## Computed lattice parameter a and net spin moment per atom outside the frozen 4f shells for crystals of space group Fm-3m that contain germanium

The table below holds the lattice parameter a and net spin moment per atom outside the frozen 4f shells of 10 crystals of space group Fm-3m that contain germanium, obtained from PBE calculations performed in VASP 6.6.1.

```
crystal        a (Å)  net moment per atom, without frozen 4f (μB)
Dy6Mn23Ge      12.31                                          0.7
Er6Fe16Ge7     11.97                                          0.2
Nd3Mn20Ge6     12.00                                          0.9
Tb6Cr16Si6Ge   12.29                                          0.0
Pr6Co16SiGe6   12.11                                          0.3
Tb6Mg15Fe8Ge   13.50                                          0.6
Pr2Ni12Pd9Ge6  12.02                                          0.0
Nd3Fe20Ge6     11.96                                          1.5
Pr3Ni20Ge6     11.74                                          0.0
Pr6Fe16Ge7     12.43                                          1.0
```

The lattice parameter a and the net spin moment per atom outside the frozen 4f shells show no clear relation in this table.